Calculations with BLYP in VASP gave the mean nearest-neighbour distance and band gap of the 8 crystals that contain selenium shown below.

\begin{tabular}{lrrr}
\hline
crystal & structure & mean nearest-neighbour distance (Å) & band gap (eV) \\
\hline
Mg4TeSe2S & Cm & 2.59 & 1.94 \\
RbCa2AsSe & I-4m2 & 2.97 & 0.35 \\
Be4SeS3 & P-43m & 2.16 & 3.00 \\
Be4Se3S & P-43m & 2.21 & 2.94 \\
BeSe & zinc blende & 2.27 & 3.01 \\
Be2SeS & P-4m2 & 2.18 & 2.86 \\
YSe & zinc blende & 2.81 & 0.00 \\
YSe & rock salt & 2.94 & 0.00 \\
\hline
\end{tabular}

RbCa2AsSe shows the largest mean nearest-neighbour distance of the set, 2.97 Å, and Be4SeS3 the smallest, 2.16 Å. A larger mean nearest-neighbour distance generally goes with a smaller band gap. The trend does not hold for BeSe against Be2SeS. Although BeSe has a larger mean nearest-neighbour distance, 2.27 Å compared with 2.18 Å, its band gap of 3.01 eV is larger than the 2.86 eV of Be2SeS.